The following table collects shear modulus and formation energy for 10 crystals of three elements. These are calculated values, obtained with LDA using CP2K 2026.2.

| crystal | structure | shear modulus (GPa) | formation energy (eV/atom) |
|---|---|---|---|
| ScGaN2 | P4/mmm | 147.34 | -1.2897 |
| GeSn5C6 | P31m | 115.14 | 0.7704 |
| YInN2 | R-3m | 91.18 | -1.1137 |
| GaInN2 | P-4m2 | 76.46 | -0.4530 |
| AlIn2As3 | P3m1 | 32.03 | -0.2836 |
| GaIn3As4 | P-43m | 30.12 | -0.2253 |
| Ga2SeS | P-6m2 | 20.66 | -0.6570 |
| TiSnSe4 | P3m1 | 18.61 | -0.6979 |
| In2Se2S | P-3m1 | 14.89 | -0.5340 |
| La2GeI2 | R-3m | 14.87 | -1.5033 |

If we compare the formation energy with the shear modulus, no clear pattern appears in this set of crystals. Among the crystals in the table, GeSn5C6 has the highest formation energy (0.7704 eV/atom), and La2GeI2 has the lowest formation energy (-1.5033 eV/atom).